### Density and elastic constant C44 of crystals of space group P3m1

For 12 crystals of space group P3m1, the table gives the density and elastic constant C44 as PET-MAD-S 1.6 calculations in UPET yield them.

```
crystal	density (g/cm³)	C44 (GPa)
ZrTa5CN5	13.6	170.76
TaNbC2	11.0	188.12
Mg2Zn3CdTe6	5.0	14.08
Al3GaIn2N6	5.3	74.44
Zn4TeS3	4.6	26.50
Si11Ge	2.6	45.65
NbAl2WN4	7.0	89.97
ZrHf3Nb2N6	10.8	168.51
BaSrCdAs2	5.3	22.87
Ti2AlCu	5.0	43.49
In2SbP	5.3	19.41
ZrZnN2	6.3	53.78
```

The table shows a tendency for the density to increase along with the elastic constant C44. One exception involves Si11Ge and In2SbP. Although Si11Ge has the higher elastic constant C44, with 45.65 GPa against 19.41 GPa, its density of 2.6 g/cm³ is lower than that of In2SbP, 5.3 g/cm³. A further exception involves Ti2AlCu and BaSrCdAs2. The elastic constant C44 of Ti2AlCu is higher than that of BaSrCdAs2 (43.49 GPa versus 22.87 GPa), but the density of Ti2AlCu, at 5.0 g/cm³, is lower than the 5.3 g/cm³ of BaSrCdAs2. Of all entries, ZrTa5CN5 shows the highest density (13.6 g/cm³), while Si11Ge shows the lowest (2.6 g/cm³).